## Cerium-doped crystals: maximum atomic spin moment and distance to the site's neighbours

7 cerium-doped crystals are listed below with their maximum atomic spin moment and distance to the site's neighbours. All values were calculated with PBEsol in VASP 6.6.1.

```
crystal    crystal structure                      defect  max. spin moment of an atom (μB)  mean distance to neighbours (Å)
Al3InO6                   R3  Ce-doped, cell of 40 atoms                             0.732                             2.25
Sc2AlInO6                 R3  Ce-doped, cell of 40 atoms                             0.786                             2.30
Al2O3                   R-3c  Ce-doped, cell of 40 atoms                             0.937                             2.31
Al3GaO6                   R3  Ce-doped, cell of 40 atoms                             0.880                             2.32
Sc2AlGaO6                 R3  Ce-doped, cell of 40 atoms                             0.861                             2.34
La2Zr2O7               Fd-3m  Ce-doped, cell of 44 atoms                             0.916                             2.52
Cs2YAgCl6              Fm-3m  Ce-doped, cell of 40 atoms                             0.991                             2.70
```

A larger maximum atomic spin moment mostly goes with a larger distance to the site's neighbours in this table. Ce-doped Al2O3 runs against this: its maximum atomic spin moment is larger than that of Ce-doped Sc2AlGaO6 (0.937 μB against 0.861 μB), yet its distance to the site's neighbours is smaller (2.31 Å against 2.34 Å). For Ce-doped Cs2YAgCl6 the maximum atomic spin moment is 0.991 μB, the largest maximum atomic spin moment listed. For Ce-doped Al3InO6 it is 0.732 μB, the smallest maximum atomic spin moment listed.